Mean nearest-neighbour distance and density calculated for crystals of space group Fddd

Using SevenNet, the mean nearest-neighbour distance and density were calculated at the SevenNet-0 level for 9 crystals of space group Fddd, and the values are summarised in the following table. Unlike the other columns, the mean atomic mass is obtained from the formula rather than from the calculations.

| crystal | mean nearest-neighbour distance (Å) | mean atomic mass (u) | density (g/cm³) |
|---|---|---|---|
| In2Ir | 2.750 | 141 | 11.34 |
| TiAl2 | 2.732 | 34 | 3.43 |
| TiGe2 | 2.669 | 64 | 6.62 |
| TaSi2 | 2.596 | 79 | 8.86 |
| TiSi2 | 2.555 | 35 | 4.05 |
| SnO2 | 1.942 | 50 | 3.55 |
| GeO2 | 1.742 | 35 | 3.42 |
| RbC8 | 1.635 | 20 | 2.44 |
| SiO2 | 1.622 | 20 | 2.37 |

In general, the density tends to be higher where the mean nearest-neighbour distance is larger. TiAl2 and TaSi2 depart from this pattern: with 2.732 Å against 2.596 Å, TiAl2 has the larger mean nearest-neighbour distance, yet its density of 3.43 g/cm³ is lower than the 8.86 g/cm³ found for TaSi2. The mean nearest-neighbour distance grows with each step down the group in the series SiO2 1.622 Å, GeO2 1.742 Å, SnO2 1.942 Å, in which all other elements are kept the same.